Change in volume per atom and maximum atomic spin moment for a set of point defects in crystals that contain hafnium

Calculations with r2SCAN in the unnamed plane-wave code were performed for 10 point defects in crystals that contain hafnium, and the resulting change in volume per atom and maximum atomic spin moment are collected in the table below.

| crystal | crystal structure | defect | change in volume (%) | max. spin moment of an atom (μB) |
|---|---|---|---|---|
| La4Zr3HfO14 | R-3m | H-doped, cell of 44 atoms | −0.3 | 0.1 |
| SrHfO3 | I4/mcm | Sc-doped, cell of 30 atoms | −1.8 | 0.7 |
| Hf3Ge3N8 | Imm2 | 3.12% C | 0.6 | 0.4 |
| HfTi2VO8 | Cmm2 | Ga-doped, cell of 24 atoms | 1.0 | 0.8 |
| ZrHf2Ni4Sb4 | I-42m | Co-doped, cell of 44 atoms | 0.1 | 1.1 |
| ZrHf3Ti2N6 | C2/m | V-doped, cell of 24 atoms | 0.1 | 1.7 |
| HfW2O8 | P-3m1 | Ta-doped, cell of 33 atoms | 0.6 | 0.6 |
| HfN | rock salt | Mn-doped, cell of 32 atoms | −0.4 | 4.1 |
| ZrHfSiGeO8 | I-4 | Ta-doped, cell of 48 atoms | −0.6 | 0.5 |
| Mg2HfGeO6 | R3 | Bi-doped, cell of 40 atoms | 1.1 | 0.2 |

In this set, the maximum atomic spin moment is largest for Mn-doped HfN and smallest for H-doped La4Zr3HfO14, with values of 4.1 μB and 0.1 μB. The values of the change in volume per atom and of the maximum atomic spin moment show no evident relation to each other in this table. The 3 crystals that contain nitrogen have a mean maximum atomic spin moment of 2.1 μB, the others one of 0.6 μB.